Calculated values (r2SCANh, VASP 6.6.1) of the maximum atomic spin moment and gap between filled and empty levels are listed for 9 point defects in crystals that contain nitrogen. Before these calculations, the structures had been relaxed with PBEsol.

| crystal | crystal structure | defect | max. spin moment of an atom (μB) | gap between filled and empty levels (eV) |
|---|---|---|---|---|
| Al3InN4 | P-43m | In vacancy, cell of 31 atoms | 0.489 | 1.39 |
| Si3N4 | I-43d | C-doped, cell of 28 atoms | 0.392 | 2.48 |
| NaLi3H8N4 | I-4 | Li vacancy (6-fold site), cell of 31 atoms | 0.366 | 1.49 |
| GaAl3N4 | P3m1 | N interstitial, +3% biaxial strain in the (0001) plane, cell of 33 atoms | 0.348 | 0.00 |
| B2PN | Cm | P vacancy (site 2 of 3), cell of 35 atoms | 0.332 | 1.17 |
| AlN | wurtzite | 6.25% Pb, +1% biaxial strain in the (0001) plane | 0.190 | 1.00 |
| GaAlN2 | R3m | Pb-doped, cell of 28 atoms | 0.166 | 0.61 |
| Ge3N4 | Fd-3m | 16.7% In | 0.156 | 0.00 |
| AlB2N3 | P3m1 | 25% Si | 0.141 | 0.39 |

In most cases, the crystal with the larger gap between filled and empty levels also has the larger maximum atomic spin moment. This does not hold for Pb-doped GaAlN2 and the N interstitial in GaAl3N4. The gap between filled and empty levels of Pb-doped GaAlN2, 0.61 eV, exceeds the 0.00 eV of the N interstitial in GaAl3N4, but the maximum atomic spin moment of Pb-doped GaAlN2 is smaller: 0.166 μB against 0.348 μB.